The table lists effective hole mass and layer spacing for 7 sheets that contain sulfur. All values were calculated with r2SCAN+rVV10 in the unnamed plane-wave code.

| crystal | hole mass (mₑ) | layer spacing (Å) |
|---|---|---|
| Pt2Sn3S10 | 1.338 | 5.83 |
| PtSn2Se3S3 | 0.409 | 5.94 |
| SnS2 | 0.447 | 5.98 |
| W4S3O5 | 0.816 | 5.99 |
| WS2 | 0.989 | 6.27 |
| In6Se5S | 2.427 | 8.38 |
| Th2SeS5 | 0.795 | 9.29 |

In6Se5S has the largest effective hole mass in the table, 2.427 mₑ. PtSn2Se3S3 has the smallest effective hole mass, 0.409 mₑ. No clear trend connects effective hole mass with layer spacing for these crystals.